Table of formation energy and volume per atom: crystals that contain indium

The formation energy and volume per atom of 17 crystals that contain indium were computed with VASP 6.6.1, using PBE, and are shown in the following table. The mean atomic mass is given by the formula of each crystal and was not computed.

```
crystal              mean atomic mass (u)  formation energy (eV/atom)  volume per atom (Å³)
ScInCdC2 (P-4m2)                    59.24                       0.726                  17.3
TbCr4In8 (Fmm2)                     98.88                       0.145                  21.6
InB3P4 (P-43m)                      33.89                       0.057                  15.0
GaIn3N4 (P3m1)                      58.78                       0.006                  15.0
AlIn4N5 (R3m)                       55.63                      −0.120                  15.0
Li2In3Sn2Pb (Pmmm)                 100.37                      −0.140                  25.1
Al2Ga3InSb6 (Cm)                    92.38                      −0.146                  31.1
In5Sb2As2P (Imm2)                   99.84                      −0.170                  31.5
ErIn4Co (Pmma)                     114.25                      −0.173                  21.9
InNi22B6 (F-43m)                    50.72                      −0.228                   9.9
Nd11Mn4In9 (Cmmm)                  118.32                      −0.278                  26.8
LiMg2In2Ir3 (P-4m2)                107.73                      −0.320                  16.4
AlGa2InP4 (Aem2)                    50.64                      −0.416                  22.1
InSe (Pnnm)                         96.90                      −0.477                  28.8
Er2InNi2 (P4/mbm)                  113.35                      −0.530                  19.4
InAgMo2O8 (I-4)                     45.22                      −1.628                  12.7
ScAlIn2O6 (R3)                      39.76                      −2.371                  11.6
```

The highest formation energy in the table belongs to ScInCdC2, at 0.726 eV/atom. The lowest belongs to ScAlIn2O6, at −2.371 eV/atom. The volume per atom does not follow the formation energy in any clear way here. Compare In5Sb2As2P and ErIn4Co. Their formation energy is close (−0.170 eV/atom against −0.173 eV/atom), their volume per atom is not (31.5 Å³ against 21.9 Å³).